### Table of volume per atom, band gap, density and net spin moment per atom for crystals that contain oxygen

For 11 crystals that contain oxygen the calculated volume per atom, band gap, density and net spin moment per atom are given below. The calculations used PBE and were run in Quantum ESPRESSO 7.5.

| crystal | volume per atom (Å³) | band gap (eV) | density (g/cm³) | net moment per atom (μB) |
|---|---|---|---|---|
| CdFe4GeO8 (F-43m) | 11.6 | 0.00 | 5.500 | 1.29 |
| La2AlFeO6 (C2/m) | 11.9 | 0.67 | 6.388 | 0.50 |
| Sr2NiIrO6 (I4/m) | 12.4 | 0.00 | 6.997 | 0.49 |
| Sr2RuBiO6 (P4/mmm) | 14.8 | 0.00 | 6.529 | 0.26 |
| Sr2ZrFeO6 (Fm-3m) | 12.5 | 0.00 | 5.566 | 0.20 |
| MnPd6O8 (Fm-3m) | 12.1 | 0.00 | 7.543 | 0.19 |
| BaTi3O6 (P4/mmm) | 12.2 | 0.00 | 5.149 | 0.17 |
| LiMoP2O8 (P3) | 15.8 | 0.00 | 2.562 | 0.08 |
| Sr2CuWO6 (I4/m) | 12.8 | 0.00 | 6.726 | 0.08 |
| CaTi4O8 (R-3m) | 13.3 | 0.00 | 3.462 | 0.08 |
| ZnIn4CuO8 (F-43m) | 13.1 | 0.00 | 6.462 | 0.07 |

The volume per atom is largest for LiMoP2O8, with 15.8 Å³, and smallest for CdFe4GeO8, with 11.6 Å³. Broadly, a larger volume per atom comes with a smaller net spin moment per atom in this table, although the pattern is not strict. Sr2RuBiO6 and BaTi3O6 go against this tendency. Sr2RuBiO6 has the larger volume per atom (14.8 Å³ against 12.2 Å³), yet its net spin moment per atom is larger (0.26 μB against 0.17 μB).

Calculations of this kind do not show whether all of these crystals can be made. Some of them exist only on paper.